Listed here are 14 crystals of space group P6_3/mmc with their density and volume per atom, all calculated with r2SCAN using VASP 6.6.1.

| crystal | density (g/cm³) | volume per atom (Å³) |
|---|---|---|
| ThPd3 | 12.33 | 18.56 |
| BaMg2 | 3.05 | 33.79 |
| LiCd3 | 7.29 | 19.61 |
| W2GeC | 14.06 | 13.35 |
| ScSe | 5.03 | 20.47 |
| PbClF | 6.87 | 21.08 |
| Hf2Al3C4 | 7.68 | 11.68 |
| CaInAs | 4.96 | 25.64 |
| MoP | 7.29 | 14.46 |
| Mo2AlN | 7.59 | 12.75 |
| NbS | 5.52 | 18.80 |
| GaCuSe2 | 5.32 | 22.72 |
| NaSiPb | 6.13 | 23.33 |
| CoPdSi | 8.78 | 12.20 |

The values of density span the interval between BaMg2, with 3.05 g/cm³, and W2GeC, with 14.06 g/cm³. Where the volume per atom is larger, the density is generally lower.

The tendency does not hold for ThPd3 and Mo2AlN. Here the crystal with the larger volume per atom, ThPd3 (18.56 Å³ against 12.75 Å³), has the higher density (12.33 g/cm³ against 7.59 g/cm³). A nearly identical volume per atom need not mean a similar density, as ThPd3 (18.56 Å³, 12.33 g/cm³) and NbS (18.80 Å³, 5.52 g/cm³) show.